Calculation of volume per atom, Drude plasma energy, maximum zone-centre phonon frequency without LO shift and basal-plane product of resistivity and mean free path for crystals that contain tungsten

Calculations were carried out with the unnamed code at the PBEsol level for 10 crystals that contain tungsten. The volume per atom, Drude plasma energy, maximum zone-centre phonon frequency without LO shift and basal-plane product of resistivity and mean free path obtained are listed below.

```
crystal           volume per atom (Å³)  Drude plasma energy (eV)  max. phonon at Γ, no LO shift (cm⁻¹)  basal-plane product of resistivity and mean free path (×10⁻¹⁶ Ω m²)
AlWN2 (P3m1)                     11.01                     3.464                                   769                                                                 16.2
WMoSi2Ge2 (P4mm)                 14.08                     2.512                                   376                                                                 55.7
TiCuW (P4/nmm)                   14.31                     4.535                                   286                                                                  9.6
TiWC (P3m1)                      12.30                     1.719                                   689                                                                 49.3
AlRu3W2 (P4/mmm)                 14.10                     6.434                                   338                                                                  5.5
TaWMoAs3 (R3)                    16.23                     4.475                                   278                                                                 14.1
Ti2CuW (P4/mmm)                  14.82                     4.791                                   297                                                                  7.8
Pd2W (I4/mmm)                    14.84                     2.004                                   219                                                                 34.5
WMoC (I4_1md)                    12.13                     4.839                                   743                                                                 11.2
WMoGe (I-4m2)                    16.64                     4.824                                   227                                                                 12.1
```

Where the volume per atom is larger, the maximum zone-centre phonon frequency without LO shift is mostly lower. Not every pair fits. For TaWMoAs3 the volume per atom is 16.23 Å³ and the maximum zone-centre phonon frequency without LO shift is 278 cm⁻¹. For Pd2W they are 14.84 Å³ and 219 cm⁻¹. The maximum zone-centre phonon frequency without LO shift of TaWMoAs3 is higher, although its volume per atom is larger. Among the crystals listed, the maximum zone-centre phonon frequency without LO shift is highest for AlWN2, at 769 cm⁻¹, and lowest for Pd2W, at 219 cm⁻¹.